The table lists refractive index, minimum direct gap and maximum zone-centre phonon frequency without LO shift for 14 crystals of three elements, calculated with r2SCAN+D3(BJ)-ATM in the unnamed code.

```
crystal                    long-wavelength refractive index  minimum direct gap (eV)  max. phonon at Γ, no LO shift (cm⁻¹)
GaAl3As4 (Amm2)                                        2.98                     1.61                                391.15
Ca4Bi2O (I4/mmm)                                       2.95                     1.46                                327.63
LiNbO2 (P6_3/mmc)                                      2.87                     1.85                                720.78
Zr3Ge3N8 (Imm2)                                        2.87                     1.59                                881.56
Sc3InN4 (Pmm2)                                         2.59                     1.88                                616.20
BaSrTe2 (R-3m)                                         2.32                     2.55                                135.58
TiSnO4 (I4_1md)                                        2.31                     2.21                                786.87
AlCuO2 (P6_3/mmc)                                      2.30                     2.82                                868.60
Au2IBr (I4_1md)                                        2.25                     2.45                                221.90
HfTiO4 (I-4m2)                                         2.22                     2.93                                688.41
YCuO2 (P6_3/mmc)                                       2.16                     3.02                                739.06
Sr2TiO4 (I4/mmm)                                       2.13                     2.60                                568.86
RbScO2 (P6_3/mmc)                                      1.91                     1.78                                615.76
CsMgF3 (cubic perovskite)                              1.54                     8.06                                310.56
```

The refractive index is highest for GaAl3As4, at 2.98, and lowest for CsMgF3, at 1.54. Crystals with a higher refractive index mostly have a smaller minimum direct gap. Compare BaSrTe2 with RbScO2. With 2.32, BaSrTe2 has the higher refractive index (against 1.91), yet its minimum direct gap of 2.55 eV is larger than the 1.78 eV of RbScO2.